For 7 films with (100) faces that contain nitrogen, the table gives the work function and density of states near the Fermi level calculated with PBEsol in CP2K 2026.2. Structures used here come from an earlier relaxation with PBE.

| crystal | crystal structure | film | work function (eV) | DOS within 0.2 eV of the Fermi level (states/eV per atom) |
|---|---|---|---|---|
| TaWN2(100) | Imm2 | 4.4 Å | 4.29 | 0.890 |
| TaMoN(100) | P4/nmm | 4.6 Å | 4.22 | 0.715 |
| Ti3MoN2(100) | Imm2 | 6.3 Å | 3.48 | 0.777 |
| Hf2CN(100) | C2/m | 9.7 Å | 3.29 | 0.370 |
| Ti2NbN3(100) | C2/m | 19.4 Å | 3.16 | 0.432 |
| Zr3Ti2N5(100) | C2/m | 7.1 Å | 2.88 | 0.475 |
| Zr2HfN3(100) | C2/m | 6.9 Å | 2.51 | 0.318 |

Work function ranges from 2.51 eV for Zr2HfN3(100) to 4.29 eV for TaWN2(100). In most cases, the crystals whose work function is larger also have a higher density of states near the Fermi level. Against the tendency, Hf2CN(100) has a larger work function than Zr3Ti2N5(100) (3.29 eV against 2.88 eV) and still a density of states near the Fermi level that is lower, 0.370 states/eV per atom against 0.475 states/eV per atom.